## Point defects in crystals that contain potassium and their calculated gap between filled and empty levels and defect formation energy

The table below lists the gap between filled and empty levels and defect formation energy of 7 point defects in crystals that contain potassium, calculated with PBE in GPAW.

```
crystal      crystal structure                                                     defect  gap between filled and empty levels (eV)  defect formation energy (eV)
KNaSb2O6                    R3                           K interstitial, cell of 31 atoms                                       0.0                          -0.2
CsRbK2I2Br2              I-4m2  Cs-on-K antisite (next to 2 Br and 4 I), cell of 32 atoms                                       3.8                          -0.1
CsKBr2                    R-3m                         Cs-on-K antisite, cell of 28 atoms                                       4.3                           0.0
K2SnAs2S6                  P-3                               As vacancy, cell of 32 atoms                                       0.0                           1.5
KSbP2S7                     C2           Sb-on-S antisite (site 1 of 4), cell of 33 atoms                                       0.6                           1.7
KAuF4                   I4/mcm                         Au-on-K antisite, cell of 24 atoms                                       1.3                           5.9
K2TiF6                   P-3m1                                K vacancy, cell of 26 atoms                                       0.0                           6.8
```

No clear relation between the defect formation energy and the gap between filled and empty levels is apparent in these data.

Each defect is taken to be neutral, and the energies refer to atoms added or removed by exchange with the pure elements.